The 8 point defects in crystals that contain arsenic in the table below are compared by their maximum shift of a host atom and outward shift of the neighbours, which were computed with UPET at the PET-OMat-S level.

```
crystal     crystal structure                                                       defect  max. shift of a host atom (Å)  mean outward shift of neighbours (Å)
AlInAs2                   R3m  Al-on-As antisite (next to 1 Al and 3 In), cell of 28 atoms                          0.216                                 0.030
Ca2AsCl                  P3m1                                 Cl vacancy, cell of 35 atoms                          0.168                                 0.125
Al3As2P                 I-4m2                                  P vacancy, cell of 29 atoms                          0.105                                -0.099
BAs               zinc blende                                  B vacancy, cell of 31 atoms                          0.044                                -0.044
InAs              zinc blende                          As-on-In antisite, cell of 32 atoms                          0.041                                -0.041
Al2GaSb2As                 Pm  Al-on-Ga antisite (next to 3 As and 1 Sb), cell of 24 atoms                          0.013                                -0.009
Al2GaAs3                 P3m1            Ga-on-Al antisite (site 3 of 4), cell of 36 atoms                          0.013                                 0.007
Al5GaAs6                   Cm            Ga-on-Al antisite (site 2 of 5), cell of 36 atoms                          0.011                                 0.007
```

Of all the crystals in the table, the Al-on-As antisite in AlInAs2 has the largest maximum shift of a host atom at 0.216 Å, while the Ga-on-Al antisite in Al5GaAs6 has the smallest maximum shift of a host atom at 0.011 Å. Knowing the outward shift of the neighbours of a crystal in this table does not give a clear indication of its maximum shift of a host atom. If the table is split into the 3 crystals that contain gallium and the others, the mean maximum shift of a host atom is 0.012 Å for the first group and 0.115 Å for the second.